For 11 films that contain oxygen, the ionisation energy, band gap and electron affinity were calculated with PBEsol, using SIESTA 5.4.2. The values are given in the table below. Prior to these calculations, all structures were relaxed with LDA.

| crystal | crystal structure | film | ionisation energy (eV) | band gap (eV) | electron affinity (eV) |
|---|---|---|---|---|---|
| NaNbO3(11-20) | R3c | 5.4 Å | 5.401 | 3.322 | 2.1 |
| LaTaO4(001) | P2_1/c | 3.8 Å | 5.828 | 4.275 | 1.6 |
| Au4S3O3(100) | C2 | 8.6 Å | 5.894 | 0.256 | 5.6 |
| ScInO3(10-11) | R-3 | 13.2 Å | 5.929 | 2.434 | 3.5 |
| TaNbO5(100) | Pmn2_1 | 3.8 Å | 6.481 | 2.643 | 3.8 |
| Al2O3(001) | C2/m | 5.4 Å | 6.705 | 3.192 | 3.5 |
| LiNbO3(11-20) | R3c | 7.6 Å | 7.008 | 2.622 | 4.4 |
| TiO2(110) | P4_2/mnm | 6.4 Å | 7.365 | 2.377 | 5.0 |
| YTaO4(010) | P2/c | 5.4 Å | 7.492 | 4.726 | 2.8 |
| ZrSiO4(110) | I4_1/amd | 9.3 Å | 7.693 | 4.314 | 3.4 |
| HfSiO4(110) | I4_1/amd | 6.9 Å | 7.743 | 4.359 | 3.4 |

- As a rule, the crystals with the larger electron affinity are those with the smaller band gap.
- This does not hold for HfSiO4(110) and NaNbO3(11-20). The electron affinity of HfSiO4(110) is larger (3.4 eV against 2.1 eV), but its band gap is larger (4.359 eV against 3.322 eV).
- The band gap ranges from 0.256 eV for Au4S3O3(100) to 4.726 eV for YTaO4(010).